Calculated density of states near the Fermi level and mean nearest-neighbour distance of crystals that contain lutetium

The following table reports calculated density of states near the Fermi level and mean nearest-neighbour distance for 14 crystals that contain lutetium, obtained with PBEsol in VASP.

\begin{tabular}{lrrr}
\hline
crystal & structure & DOS within 0.2 eV of the Fermi level (states/eV per atom) & mean nearest-neighbour distance (Å) \\
\hline
Lu2CoIrC2 & Pmmm & 0.49 & 2.033 \\
LuFe2Si2 & I4/mmm & 0.91 & 2.387 \\
LuTi2S4I & P4/mmm & 0.48 & 2.435 \\
Lu4Ag2AuPt & R-3m & 0.53 & 2.954 \\
LuNbO2 & R-3m & 0.40 & 2.238 \\
BaLu2Ti & P-6m2 & 1.18 & 3.138 \\
Lu3AlC & Pm-3m & 0.22 & 2.538 \\
LuAl3 & P6\_3/mmc & 0.42 & 2.826 \\
LuTi5 & P6/mmm & 1.75 & 2.729 \\
LuRu3C & Pm-3m & 0.72 & 2.210 \\
Lu4Sb2AsP & P2/m & 0.17 & 2.831 \\
Lu2FeRuSi2 & P-4m2 & 0.73 & 2.524 \\
Lu2BiSb & R-3m & 0.16 & 3.020 \\
Lu2CoRuC2 & Pmmm & 0.51 & 2.023 \\
\hline
\end{tabular}

The density of states near the Fermi level and the mean nearest-neighbour distance vary largely independently of one another in the present data. With a mean nearest-neighbour distance of 3.138 Å, BaLu2Ti stands at the upper end of the range, while Lu2CoRuC2, at 2.023 Å, marks the lower end.